For 11 crystals of three elements, density and mean nearest-neighbour distance were calculated with SevenNet-0 using SevenNet. The results are given below. The mean atomic mass follows directly from the composition and is not a calculation result.

<table>
<tr><th>crystal</th><th>structure</th><th>mean atomic mass (u)</th><th>density (g/cm³)</th><th>mean nearest-neighbour distance (Å)</th></tr>
<tr><td>TaNbN2</td><td>P-6</td><td>75.47</td><td>10.713</td><td>2.092</td></tr>
<tr><td>CoNi3Pd4</td><td>R-3m</td><td>82.59</td><td>10.214</td><td>2.638</td></tr>
<tr><td>W3Si5Ge</td><td>Imm2</td><td>84.95</td><td>10.104</td><td>2.621</td></tr>
<tr><td>HfPbO3</td><td>P6_3/mmc</td><td>86.74</td><td>9.596</td><td>2.177</td></tr>
<tr><td>Hf3SnO8</td><td>Pmm2</td><td>65.18</td><td>9.403</td><td>2.053</td></tr>
<tr><td>SrZn2N2</td><td>P-3m1</td><td>49.28</td><td>5.916</td><td>2.268</td></tr>
<tr><td>NaBiO3</td><td>C2/m</td><td>55.99</td><td>5.887</td><td>2.208</td></tr>
<tr><td>InAgSe2</td><td>I-42d</td><td>95.16</td><td>5.431</td><td>2.657</td></tr>
<tr><td>KFe2As2</td><td>I4/mmm</td><td>60.13</td><td>5.006</td><td>2.553</td></tr>
<tr><td>TiGe2O6</td><td>C2</td><td>32.12</td><td>3.261</td><td>1.763</td></tr>
<tr><td>VP2O7</td><td>P2_1</td><td>22.49</td><td>2.813</td><td>1.573</td></tr>
</table>

InAgSe2 has the largest mean nearest-neighbour distance, at 2.657 Å. VP2O7 has the smallest, at 1.573 Å. The data show a tendency for mean nearest-neighbour distance to increase with mean atomic mass: entries with a higher mean atomic mass mostly have a larger mean nearest-neighbour distance. The tendency does not hold for TaNbN2 compared with SrZn2N2. With mean atomic mass values of 75.47 u and 49.28 u, their mean nearest-neighbour distances are 2.092 Å and 2.268 Å, so the mean nearest-neighbour distance of TaNbN2 is smaller. The comparison of HfPbO3 with KFe2As2 runs against the tendency too: mean atomic mass is 86.74 u for HfPbO3 and 60.13 u for KFe2As2, so HfPbO3 has the higher mean atomic mass, but mean nearest-neighbour distance is 2.177 Å for HfPbO3 and 2.553 Å for KFe2As2, which makes it smaller for HfPbO3.